Calculated values of band gaps for crystals that contain oxygen

Calculations with PW91, performed in Quantum ESPRESSO, yield the band gaps of the 9 crystals that contain oxygen listed below. All calculations use structures relaxed beforehand with PBEsol. No calculation enters the mean atomic mass, which is given by the formula of each crystal.

| crystal | mean atomic mass (u) | band gap (eV) |
|---|---|---|
| ReO3 (ReO3 type) | 58.6 | 0.00 |
| SnO2 (P4_2/nmc) | 50.2 | 0.96 |
| La4S3O3 (P2/m) | 70.0 | 1.22 |
| LiTaNbAgO6 (R3) | 48.5 | 2.13 |
| Ta2O5 (Cmmm) | 63.1 | 2.24 |
| AlInO3 (R3c) | 38.0 | 2.49 |
| MgTa2O6 (P4_2/mnm) | 53.6 | 2.98 |
| Sc2O3 (P-3m1) | 27.6 | 3.50 |
| SiO2 (C222_1) | 20.0 | 5.69 |

Crystals with a higher mean atomic mass tend to have a smaller band gap. Of Ta2O5 and SnO2, it is Ta2O5 that has the higher mean atomic mass (63.1 u, against 50.2 u for SnO2). Its band gap, however, is larger: 2.24 eV against 0.96 eV. Likewise, La4S3O3 has a higher mean atomic mass than ReO3, at 70.0 u compared with 58.6 u, but the band gap of La4S3O3 (1.22 eV) is larger than that of ReO3 (0.00 eV). It is common for PW91 to give band gaps smaller than those measured.